The following values of mean nearest-neighbour distance and density were obtained by calculation for 13 crystals that contain arsenic. All calculations used PBEsol as implemented in Quantum ESPRESSO.

```
crystal             mean nearest-neighbour distance (Å)  density (g/cm³)
BaAsH (R3m)                                        2.01              4.7
AlB3As2N2 (R3m)                                    1.84              4.5
In3As2N (I-4m2)                                    2.43              6.1
AlIn2Sb2As (Imm2)                                  2.66              5.2
Ga8SbAs2P5 (R3m)                                   2.38              4.7
Ga8As7N (P3m1)                                     2.29              5.4
Ga4Sb2AsP (Pm)                                     2.45              5.3
ZnCdSi2As4 (I-4)                                   2.41              4.9
In3SbAs2 (I-4m2)                                   2.68              5.6
NbAs (NiAs type)                                   2.62              8.0
MnCrNi2As2 (P-62m)                                 2.37              8.1
ScAsO4 (I4_1/amd)                                  1.79              4.4
MgAuAs (P6_3mc)                                    2.69              8.5
```

The mean nearest-neighbour distance ranges from 1.79 Å for ScAsO4 to 2.69 Å for MgAuAs. A higher density mostly goes together with a larger mean nearest-neighbour distance in this table. An exception is found in MnCrNi2As2 and AlIn2Sb2As: the density of MnCrNi2As2 is higher (8.1 g/cm³ against 5.2 g/cm³), but its mean nearest-neighbour distance of 2.37 Å is smaller than the 2.66 Å of AlIn2Sb2As.